Calculated ionisation energy, electron affinity and minimum direct gap of films that contain selenium

Calculated values of the ionisation energy, electron affinity and minimum direct gap for 12 films that contain selenium are summarized below. The calculations used PBE as implemented in CP2K. The crystal structures had been relaxed with LDA before these calculations.

```
crystal	crystal structure	film	ionisation energy (eV)	electron affinity (eV)	minimum direct gap (eV)
Mg2SeS(11-20)	R3m	10.1 Å	6.38	3.5	2.94
Zn5Se2S3(11-20)	R3m	5.7 Å	5.88	3.4	2.52
K2Se(111)	antifluorite	17.2 Å	3.36	1.2	2.27
Cd3Te2Se(11-20)	P3m1	4.5 Å	5.36	3.2	2.21
Zn3Cd2Se2S3(11-20)	R3m	7.9 Å	5.95	3.9	2.08
GaCuSe2(110)	I-42d	3.9 Å	5.50	3.6	1.93
ZnCdTeSe(11-20)	R3m	6.3 Å	5.33	3.7	1.69
Sc2SeS2(100)	I-4m2	3.8 Å	5.95	4.5	1.47
Pb2TeSe(11-20)	R-3m	8.8 Å	4.57	3.7	0.87
TlSe(101)	I4/mcm	10.3 Å	4.93	4.4	0.75
Sb4Te3Se3(010)	Cm	6.2 Å	4.34	4.0	0.35
LiSbSe2(010)	Cm	8.4 Å	4.97	4.8	0.21
```

As a rule, though not without exceptions, the crystals with the larger minimum direct gaps show the smaller electron affinities. Mg2SeS(11-20) runs against this trend. Its minimum direct gap is larger than that of K2Se(111) (2.94 eV against 2.27 eV), yet its electron affinity is larger (3.5 eV against 1.2 eV). The same kind of deviation appears for Sc2SeS2(100) relative to Sb4Te3Se3(010), since Sc2SeS2(100) combines a larger minimum direct gap (1.47 eV, compared with 0.35 eV) with a larger electron affinity (4.5 eV, compared with 4.0 eV). Of all entries, LiSbSe2(010) shows the largest electron affinity and K2Se(111) the smallest, at 4.8 eV and 1.2 eV respectively.